Comparing formation energy and minimum optical phonon frequency in crystals of four elements

Using UPET with PET-OMat-S, the formation energy and minimum optical phonon frequency were calculated for 16 crystals of four elements. The table below shows what came out.

| crystal | structure | formation energy (eV/atom) | min. optical phonon at Γ (cm⁻¹) |
|---|---|---|---|
| Co2NiAuAs2 | P-62m | 0.153 | -82.3 |
| Al2Co2CuIr | P-4m2 | 0.059 | -115.9 |
| Al4GaP7N12 | P3m1 | -0.061 | -732.1 |
| Mn2NiPdSb2 | P-62m | -0.064 | -27.1 |
| MnAl2FeSn2 | P-4m2 | -0.081 | 91.1 |
| Pd4PtRuSi6 | I-42m | -0.202 | -101.5 |
| BaZrGa2Pb2 | Amm2 | -0.234 | 30.0 |
| Ni2PtRuGe4 | Pm | -0.314 | 87.7 |
| InCuTeS | I2_12_12_1 | -0.349 | 55.0 |
| RbFeNiAs2 | I-4m2 | -0.350 | 74.8 |
| Ti2MoSi5Ge | Cm | -0.385 | 137.7 |
| NbVAsP | Imm2 | -0.676 | 175.0 |
| Al4Ga4AsN7 | Pm | -0.707 | 86.5 |
| Li4SiGeSe6 | Cm | -0.837 | 49.5 |
| Cs2GePbI6 | P4/mmm | -1.032 | -117.8 |
| Y2Sc2BN5 | R3m | -1.064 | -518.0 |

The formation energy spans a range from -1.064 eV/atom for Y2Sc2BN5 up to 0.153 eV/atom for Co2NiAuAs2. These are the lowest and highest values in the table. It is natural to ask whether the formation energy and the minimum optical phonon frequency are linked. For the crystals in this table, there is no clear sign that they are. On average, the formation energy is -0.642 eV/atom for the 4 crystals that contain germanium and -0.298 eV/atom for all the others. In this table, a negative phonon frequency is how an imaginary frequency is written. An imaginary frequency tells us that the structure is not stable in this form.